The following table holds 6 boron-doped crystals. For each of them the gap between filled and empty levels and maximum atomic spin moment were calculated with LDA, and the program used was CP2K 2026.2. The crystal structures used here had been relaxed beforehand with PBEsol.

| crystal | crystal structure | defect | gap between filled and empty levels (eV) | max. spin moment of an atom (μB) |
|---|---|---|---|---|
| Ge3N4 | I-43d | B-doped, cell of 28 atoms | 0.000 | 0.1 |
| GeC3O8 | C2 | B-doped, cell of 24 atoms | 0.000 | 0.1 |
| ZrSiO4 | F-43m | B-doped, cell of 24 atoms | 0.000 | 0.2 |
| CsCSN | Pnma | B-doped, cell of 32 atoms | 0.083 | 0.6 |
| LaCO | C2/m | B-doped, cell of 24 atoms | 0.391 | 0.5 |
| Sc2Ge2O7 | C2/m | B-doped, cell of 33 atoms | 0.396 | 0.5 |

Crystals with a larger maximum atomic spin moment mostly have a larger gap between filled and empty levels as well. One exception: B-doped CsCSN has a larger maximum atomic spin moment than B-doped Sc2Ge2O7 (0.6 μB against 0.5 μB), while its gap between filled and empty levels is smaller (0.083 eV against 0.396 eV).